## Calculated density, volume per atom and formation energy: crystals that contain chlorine

Calculated density, volume per atom and formation energy are given here for 8 crystals that contain chlorine. The method is MACE-MPA-0, and the program is MACE. Some crystals in this set exist only on paper. Calculations of this kind cannot tell which ones can be made.

| crystal | structure | density (g/cm³) | volume per atom (Å³) | formation energy (eV/atom) |
|---|---|---|---|---|
| Bi4P3Cl3 | Cm | 5.652 | 30.4 | -0.3358 |
| Ag2SnCl6 | P4/mnc | 3.411 | 29.6 | -0.8258 |
| Bi3SbPClO4 | Cm | 7.269 | 20.1 | -1.0411 |
| Tl3BrCl2 | P-6m2 | 5.793 | 36.5 | -1.0616 |
| CdHClO | P6_3mc | 4.258 | 16.1 | -1.2446 |
| LaB2ClO4 | P-1 | 3.842 | 14.0 | -2.8816 |
| Y4SbClO4 | P2/m | 5.129 | 18.7 | -2.9741 |
| YClO | P4/nmm | 4.601 | 16.9 | -3.2044 |

Of the crystals in the table, Tl3BrCl2 has the largest volume per atom, at 36.5 Å³. The smallest volume per atom belongs to LaB2ClO4, at 14.0 Å³. A larger volume per atom mostly goes with a higher formation energy. This is a tendency, not a strict rule.

One exception is Tl3BrCl2. Its volume per atom of 36.5 Å³ exceeds the 29.6 Å³ of Ag2SnCl6. Its formation energy, -1.0616 eV/atom, is nevertheless lower than the -0.8258 eV/atom of Ag2SnCl6. Y4SbClO4 and CdHClO form another exception. Y4SbClO4 has the larger volume per atom of the two, at 18.7 Å³ against 16.1 Å³. Its formation energy, however, is lower than that of CdHClO, at -2.9741 eV/atom against -1.2446 eV/atom.